For 12 point defects in crystals that contain arsenic, we calculated the maximum gap near the Fermi level, distance to the site's neighbours and change in volume per atom with PBE, using VASP. The results are collected in the following table.

```json
[
  {"crystal": "BAs", "crystal structure": "I-4m2", "defect": "6.25% C, −0.8% biaxial strain in the (001) plane", "max. gap near the Fermi level (eV)": 0.8, "mean distance to neighbours (Å)": 2.074, "change in volume (%)": -0.220},
  {"crystal": "GaInAsP", "crystal structure": "R3m", "defect": "C-doped, cell of 28 atoms", "max. gap near the Fermi level (eV)": 0.2, "mean distance to neighbours (Å)": 2.167, "change in volume (%)": -3.223},
  {"crystal": "Al3SbAs2", "crystal structure": "Imm2", "defect": "Be-doped, cell of 30 atoms", "max. gap near the Fermi level (eV)": 1.0, "mean distance to neighbours (Å)": 2.357, "change in volume (%)": -2.049},
  {"crystal": "Al3Ga3AsP5", "crystal structure": "Pmm2", "defect": "Si-doped, cell of 24 atoms", "max. gap near the Fermi level (eV)": 0.9, "mean distance to neighbours (Å)": 2.421, "change in volume (%)": 0.980},
  {"crystal": "Sr3AlAs3", "crystal structure": "Cmce", "defect": "Ga-doped, cell of 28 atoms", "max. gap near the Fermi level (eV)": 0.8, "mean distance to neighbours (Å)": 2.537, "change in volume (%)": 0.053},
  {"crystal": "GaAl3As4", "crystal structure": "Pm", "defect": "8.33% Ge", "max. gap near the Fermi level (eV)": 0.4, "mean distance to neighbours (Å)": 2.541, "change in volume (%)": 1.032},
  {"crystal": "AlAs", "crystal structure": "wurtzite", "defect": "Ge-doped, cell of 36 atoms", "max. gap near the Fermi level (eV)": 0.6, "mean distance to neighbours (Å)": 2.558, "change in volume (%)": 0.622},
  {"crystal": "Ga2AsP", "crystal structure": "R3m", "defect": "Cd-doped, cell of 28 atoms", "max. gap near the Fermi level (eV)": 0.5, "mean distance to neighbours (Å)": 2.576, "change in volume (%)": 1.396},
  {"crystal": "Al3Sb2As", "crystal structure": "P3m1", "defect": "Se-doped, cell of 36 atoms", "max. gap near the Fermi level (eV)": 0.3, "mean distance to neighbours (Å)": 2.603, "change in volume (%)": -0.523},
  {"crystal": "AlGa3As3P", "crystal structure": "Amm2", "defect": "8.33% Cd", "max. gap near the Fermi level (eV)": 0.5, "mean distance to neighbours (Å)": 2.610, "change in volume (%)": 1.193},
  {"crystal": "AlGa5As5P", "crystal structure": "P3m1", "defect": "6.67% Te", "max. gap near the Fermi level (eV)": 0.4, "mean distance to neighbours (Å)": 2.720, "change in volume (%)": 2.343},
  {"crystal": "Ba4MgZnAs4", "crystal structure": "I222", "defect": "25% Cs", "max. gap near the Fermi level (eV)": 1.1, "mean distance to neighbours (Å)": 3.583, "change in volume (%)": 3.661}
]
```

- The largest change in volume per atom in the table belongs to Ba4MgZnAs4 with 25% Cs, with 3.661 %, and the smallest to C-doped GaInAsP, with −3.223 %.
- In most cases, the crystal with the larger change in volume per atom also has the larger distance to the site's neighbours.
- This does not hold for Si-doped Al3Ga3AsP5 and Se-doped Al3Sb2As. The change in volume per atom of Si-doped Al3Ga3AsP5 is larger (0.980 % against −0.523 %), but its distance to the site's neighbours of 2.421 Å is smaller than the 2.603 Å of Se-doped Al3Sb2As.